For 9 crystals of space group P-6m2, the table gives the net spin moments per atom. The values come from calculations with PBE, carried out in GPAW. Before these calculations, the structures were relaxed with PBEsol. The mean atomic mass is not a result of the calculations. It follows directly from the formula.

```
crystal,net moment per atom (μB),mean atomic mass (u)
Fe12SnPbBi2,1.8,88.38
Fe6SnBi,1.8,82.84
InFe2Sb,1.0,87.07
Mn2AlAs3,1.0,60.27
Fe2TeSe,0.8,79.57
GaIn2FeS6,0.3,54.76
VTl2CS,0.2,100.75
Al7Co,0.0,30.98
TiTa8AlC6,0.0,99.66
```

Similar mean atomic masses need not mean similar net spin moments per atom. For Fe12SnPbBi2 and InFe2Sb the mean atomic mass is 88.38 u and 87.07 u, while the net spin moment per atom is 1.8 μB and 1.0 μB. No clear trend links the net spin moment per atom to the mean atomic mass here. Whether each of these crystals can actually be made is not settled by such calculations. Some are known only on paper.